The table below lists the change in volume per atom and distance to the site's neighbours of 7 point defects in crystals that contain sulfur, calculated with PET-OMat-S in UPET 0.3.1.

```
crystal   crystal structure                                          defect  change in volume (%)  mean distance to neighbours (Å)
ZnS                  P6_3mc                       N-doped, cell of 32 atoms                 -2.65                           1.9849
CdS             zinc blende                      Ga-doped, cell of 32 atoms                 -1.18                           2.3512
MgZn3S4                Pmm2  6.25% P, +3% biaxial strain in the (001) plane                  0.48                           2.3761
Zn8Se3S5               P3m1                                        12.5% Cu                 -1.50                           2.3845
Cu2AgPS4             Pmn2_1                      Au-doped, cell of 32 atoms                  2.03                           2.6407
KYS2                   R-3m                                        12.5% As                  2.13                           2.8881
Zn5TeS4               I-4m2                                           25% I                 19.67                           3.2540
```

- The change in volume per atom ranges from -2.65 % for N-doped ZnS to 19.67 % for Zn5TeS4 with 25% I.
- Crystals with a larger distance to the site's neighbours mostly have a larger change in volume per atom as well.
- For Zn8Se3S5 with 12.5% Cu and Ga-doped CdS, the tendency is reversed. Although Zn8Se3S5 with 12.5% Cu has the larger distance to the site's neighbours (2.3845 Å against 2.3512 Å), its change in volume per atom of -1.50 % is smaller than that of Ga-doped CdS, -1.18 %.